The elastic constant C13 and minimum optical phonon frequency of 9 crystals that contain nitrogen are given in the table. All of them were obtained from calculations with SevenNet-l3i5 in SevenNet 0.13.0.

| crystal | structure | C13 (GPa) | min. optical phonon at Γ (cm⁻¹) |
|---|---|---|---|
| Pt2NCl | P4_2 | 34 | 22.6 |
| Ta4Ru2C3N3 | P-62m | 83 | 62.2 |
| ZrCrN2 | P-3m1 | 134 | 134.7 |
| Ti2Ta3NbN6 | P-6m2 | 163 | 58.1 |
| Nb3N2 | R-3m | 167 | -38.0 |
| Zr4HfN5 | R-3m | 178 | 82.1 |
| ZrHf3N4 | R-3m | 192 | 82.1 |
| Zr3WMo2N6 | P3m1 | 204 | 55.7 |
| Zr3VMo2N6 | P3m1 | 226 | 49.3 |

The minimum optical phonon frequency ranges from -38.0 cm⁻¹ for Nb3N2 up to 134.7 cm⁻¹ for ZrCrN2. Knowing the minimum optical phonon frequency of a crystal here tells you little about its elastic constant C13. The 5 crystals that contain zirconium have a mean minimum optical phonon frequency of 80.8 cm⁻¹, the others one of 26.2 cm⁻¹.

When you read the phonon frequencies below, look out for negative values. They stand for imaginary frequencies, and they tell us that the structure is not stable as it is.